## Calculated mean nearest-neighbour distance and maximum zone-centre phonon frequency without LO shift for crystals of two elements

The table lists 16 crystals of two elements together with their mean nearest-neighbour distance and maximum zone-centre phonon frequency without LO shift, as calculated with PBEsol in VASP 6.6.1.

```
crystal  structure  mean nearest-neighbour distance (Å)  max. phonon at Γ, no LO shift (cm⁻¹)
GeO2          C2/c                                1.737                                  1041
Mo3P2       P4/mbm                                2.472                                   419
MgNb     CsCl type                                2.872                                   303
ZrS2      fluorite                                2.680                                   262
Na3Hg        Fm-3m                                3.285                                   144
TaNb3        Fm-3m                                2.835                                   211
MgRu        P4/mmm                                2.698                                   299
FeNi     CsCl type                                2.429                                   214
LiBr      wurtzite                                2.515                                   337
PbSe     NiAs type                                3.069                                   146
HfSi          Cmmm                                2.718                                   319
Si3C         P-3m1                                2.017                                   734
Ag2Sb         R-3m                                2.863                                   153
AlNi3        Fm-3m                                2.423                                   334
SnO2        P3_221                                1.957                                   752
CsO2        I4/mmm                                1.860                                  1189
```

Na3Hg comes out on top for mean nearest-neighbour distance with 3.285 Å, while GeO2 sits at the bottom with 1.737 Å. As a rough rule here, the higher the maximum zone-centre phonon frequency without LO shift, the smaller the mean nearest-neighbour distance. The trend does not hold for HfSi compared with FeNi. With 319 cm⁻¹ against 214 cm⁻¹, HfSi has the higher maximum zone-centre phonon frequency without LO shift, but its mean nearest-neighbour distance of 2.718 Å is larger than that of FeNi, which is 2.429 Å.